For 14 crystals that contain hafnium I computed the transverse speed of sound and longitudinal speed of sound with PET-OMat-S in UPET. The table gives the results. The mean atomic mass requires no calculation beyond the formula itself.

```
crystal	transverse speed of sound (km/s)	longitudinal speed of sound (km/s)	mean atomic mass (u)
Hf2Ta2NbCN4 (Cm)	3.0	5.7	88
ZrHfTiN3 (C2/m)	3.9	6.8	60
HfGeSn2N4 (Cm)	2.5	4.5	68
Hf2TiMo (Heusler)	1.4	3.7	125
ZrHf2MoN4 (P2/m)	3.3	6.2	75
Hf2Ta3CN4 (Cm)	2.9	5.5	97
HfTi2SnO8 (P2)	2.8	6.5	43
HfCrN2 (P-6)	3.2	6.0	65
HfNbAlN3 (P3m1)	3.8	6.9	57
HfTi4C2N3 (R3m)	4.8	8.2	44
ZrHf2MoO8 (P2)	2.5	5.8	56
HfTaW2Si4 (Pm)	2.9	5.3	105
Hf2TiVO8 (P-1)	3.8	7.0	49
HfTiSnN3 (I4mm)	3.2	5.5	65
```

At the top of the range in longitudinal speed of sound is HfTi4C2N3 with 8.2 km/s, at the bottom Hf2TiMo with 3.7 km/s. The longitudinal speed of sound and the transverse speed of sound tend to go together: a higher longitudinal speed of sound mostly comes with a higher transverse speed of sound. HfTi2SnO8 and HfTiSnN3 go against this. HfTi2SnO8 has the higher longitudinal speed of sound of the two (6.5 km/s against 5.5 km/s), but its transverse speed of sound of 2.8 km/s is lower than the 3.2 km/s of HfTiSnN3.

Calculations of this kind leave open whether all of these crystals can be made. Some have only been proposed on paper.